# Crystals that contain selenium: density and volume per atom

For 11 crystals that contain selenium, the table gives the density and volume per atom as calculated with PBE using VASP. Unlike the other columns, the mean atomic mass follows directly from the formula.

\begin{tabular}{lrrrr}
\hline
crystal & structure & density (g/cm³) & volume per atom (Å³) & mean atomic mass (u) \\
\hline
Si3Se2 & I-4m2 & 3.1 & 25.73 & 48.4 \\
NaScSe2 & P4/nmm & 4.0 & 23.55 & 56.5 \\
CdSe4 & P6/mmm & 4.5 & 31.32 & 85.7 \\
Cd4SeS3 & P-43m & 4.8 & 27.00 & 78.1 \\
GaAsSe3 & P-6m2 & 5.1 & 24.79 & 76.3 \\
ZnCd3Se2 & P6/mmm & 5.4 & 28.99 & 93.4 \\
BeSe3 & Cu3Au type & 5.4 & 18.75 & 61.5 \\
AsSe2 & cubic Laves & 6.1 & 21.29 & 77.6 \\
CdSnSe2 & P4/mmm & 6.5 & 24.83 & 97.3 \\
Bi2Se3 & R-3c & 6.8 & 32.10 & 131.0 \\
PbSe & P6\_3mc & 7.6 & 31.25 & 143.1 \\
\hline
\end{tabular}

At 7.6 g/cm³, the density of PbSe is the highest in the table. That of Si3Se2, at 3.1 g/cm³, is the lowest. The mean atomic mass and the density mostly rise together across the table. One exception is CdSe4. It has a higher mean atomic mass than BeSe3, 85.7 u against 61.5 u, but a lower density, 4.5 g/cm³ against 5.4 g/cm³. CdSe4 is less dense than BeSe3 although its atoms are heavier. The reason is the larger volume per atom, 31.32 Å³ against 18.75 Å³, since density is the mean atomic mass divided by the volume per atom.